Each row gives one of 9 point defects in crystals that contain sodium, with the maximum atomic spin moment and maximum gap near the Fermi level calculated with LAK in VASP 6.6.1. Before these calculations, the structures had been relaxed with PBE.

```
crystal    crystal structure                                                                  defect  max. spin moment of an atom (μB)  max. gap near the Fermi level (eV)
KNaSb2O6                  R3                                            Na vacancy, cell of 39 atoms                              0.07                                 3.2
Cs2Na2TeS               P4mm                             Cs vacancy (14-fold site), cell of 23 atoms                              0.12                                 2.6
NaLi7O4                P-43m                                              Cd-doped, cell of 48 atoms                              0.19                                 3.3
Na3Sb               P6_3/mmc                                              Pb-doped, cell of 24 atoms                              0.20                                 0.7
Na5Ag3O4              I4/mmm                             Na vacancy (10-fold site), cell of 23 atoms                              0.24                                 0.8
KNaTiF6                F-43m                                              Ba-doped, cell of 36 atoms                              0.24                                 5.4
NaLi3H4                Pm-3m                                              Hg-doped, cell of 64 atoms                              0.35                                 2.4
NaAlO2                  R-3m  Al vacancy, +1.2% biaxial strain in the (0001) plane, cell of 27 atoms                              0.38                                 4.9
NaCrSe2                 R-3m                                       Li interstitial, cell of 29 atoms                              3.30                                 1.2
```

The maximum gap near the Fermi level ranges from 0.7 eV for Pb-doped Na3Sb to 5.4 eV for Ba-doped KNaTiF6. The maximum atomic spin moment and the maximum gap near the Fermi level vary here without a clear connection.